Work function and density of states near the Fermi level across films that contain silicon

The table below lists work function and density of states near the Fermi level for 9 films that contain silicon. All values were calculated with rVV10 in Quantum ESPRESSO 7.5. The crystal structures had been relaxed beforehand with PBEsol, a different method from the one used here.

```
crystal         crystal structure    film  work function (eV)  DOS within 0.2 eV of the Fermi level (states/eV per atom)
Ru2SiGe(110)               P4/mmm   6.3 Å                4.97                                                      0.589
W3Mo2Si10(100)               C2/m   8.3 Å                4.62                                                      0.457
IrSi(001)                    Pnma  12.5 Å                4.95                                                      0.467
LaIrSi3(100)                 I4mm   8.5 Å                4.20                                                      0.479
CaSi(100)                    Cmcm  13.5 Å                3.67                                                      0.505
HfTiSi4(110)                 F222   8.4 Å                4.34                                                      0.611
TiSi(100)                    Pnma  12.9 Å                3.22                                                      0.555
LaRhSi3(100)                 I4mm  12.7 Å                4.05                                                      0.374
ZrSi(010)                    Pnma   5.7 Å                3.94                                                      0.432
```

Knowing the density of states near the Fermi level of a crystal here tells you little about its work function. For work function, Ru2SiGe(110) is at the top with 4.97 eV. TiSi(100) is at the bottom with 3.22 eV.